The table holds the substitution energy, change in volume per atom and distance to the site's neighbours of 15 mercury-doped crystals. All values are my own calculations with r2SCAN, run in VASP.

| crystal | crystal structure | defect | substitution energy (eV) | change in volume (%) | mean distance to neighbours (Å) |
|---|---|---|---|---|---|
| BN | zinc blende | Hg-doped, cell of 54 atoms | 15.3 | 5.778 | 1.968 |
| YAlN2 | R-3m | Hg-doped, cell of 28 atoms | 6.5 | -0.612 | 2.408 |
| BP | zinc blende | Hg-doped, cell of 54 atoms | 6.0 | 3.465 | 2.306 |
| AlIn2N3 | P3m1 | Hg-doped, cell of 24 atoms | 5.7 | 3.801 | 2.309 |
| InN | wurtzite | Hg-doped, cell of 36 atoms | 3.8 | 0.678 | 2.297 |
| ScAlInN3 | P3m1 | Hg-doped, cell of 36 atoms | 3.8 | 0.534 | 2.251 |
| ScTlS2 | P6_3/mmc | Hg-doped, cell of 32 atoms | 1.4 | -0.435 | 3.194 |
| Al6GaSbP6 | R3m | Hg-doped, cell of 42 atoms | 1.2 | 0.325 | 2.642 |
| AlIn4Sb4As | R3m | Hg-doped, cell of 30 atoms | 1.0 | -0.488 | 2.780 |
| In4Sb3As | P-43m | Hg-doped, cell of 32 atoms | 1.0 | -0.304 | 2.769 |
| InSb | zinc blende | Hg-doped, cell of 32 atoms | 0.9 | -0.583 | 2.801 |
| Al2In3Sb3As2 | R3m | Hg-doped, cell of 30 atoms | 0.8 | 0.381 | 2.769 |
| CdTe | zinc blende | Hg-doped, cell of 32 atoms | 0.8 | 0.047 | 2.850 |
| BaCd11 | I4_1/amd | Hg-doped, cell of 24 atoms | 0.1 | 0.262 | 3.244 |
| LaTl3 | Cu3Au type | Hg-doped, cell of 32 atoms | 0.0 | -0.298 | 3.416 |

- I see the substitution energy and the distance to the site's neighbours moving in opposite directions in most cases: a crystal with a higher substitution energy usually has a smaller distance to the site's neighbours.
- Compare Hg-doped ScTlS2 with Hg-doped Al2In3Sb3As2: the first has the higher substitution energy (1.4 eV against 0.8 eV) and still the larger distance to the site's neighbours (3.194 Å against 2.769 Å).
- The 5 crystals that contain nitrogen have a mean distance to the site's neighbours of 2.247 Å, the others one of 2.877 Å.
- The largest distance to the site's neighbours here belongs to Hg-doped LaTl3, at 3.416 Å. At the other end is Hg-doped BN, with 1.968 Å.

The defects are neutral, and their energies are for atoms exchanged with the pure elements.